## Calculated work function and density of states near the Fermi level of films with (100) faces

Each of the 15 films with (100) faces below appears with its work function and density of states near the Fermi level, computed with vdW-DF2 in SIESTA 5.4.2. Geometries come from an earlier relaxation with PBEsol.

| crystal | crystal structure | film | work function (eV) | DOS within 0.2 eV of the Fermi level (states/eV per atom) |
|---|---|---|---|---|
| VO2(100) | P4_2/mnm | 4.5 Å | 5.678 | 0.376 |
| V5S2O8(100) | – | 11 Å, S at the surface | 5.977 | 0.420 |
| Ti3Se2S(100) | – | 10 Å, S at the surface | 4.721 | 0.812 |
| ZrCo2Si2(100) | I4/mmm | 7.4 Å | 4.371 | 1.005 |
| CoCuGe2(100) | Pmn2_1 | 3.5 Å | 4.805 | 0.982 |
| Cu3Se2(100) | P-42_1m | 6.2 Å | 5.535 | 0.749 |
| Co4Ni(100) | C2/m | 3.5 Å | 4.508 | 1.307 |
| LaCo2B2(100) | I4/mmm | 3.6 Å | 3.464 | 0.501 |
| Ti3VSi2(100) | – | 10 Å, V at the surface | 3.295 | 0.924 |
| WP2(100) | C2/m | 7.4 Å | 4.702 | 0.528 |
| TaMoC2(100) | Imm2 | 7.4 Å | 4.003 | 0.710 |
| TiSi(100) | – | 10 Å, Si at the surface | 2.921 | 0.579 |
| Cu2Sb(100) | P4/nmm | 5.9 Å | 4.543 | 0.576 |
| Ti3AlSi2(100) | – | 10 Å, Al at the surface | 3.179 | 0.707 |
| Ti3Si2C(100) | – | 10 Å, C at the surface | 2.811 | 0.513 |

At 1.307 states/eV per atom, the density of states near the Fermi level of Co4Ni(100) is the highest in the table, while VO2(100) has the lowest, 0.376 states/eV per atom. No clear connection between density of states near the Fermi level and work function appears in these data. With almost equal density of states near the Fermi level, 0.579 states/eV per atom for TiSi(100) and 0.576 states/eV per atom for Cu2Sb(100), the two differ clearly in work function: 2.921 eV against 4.543 eV.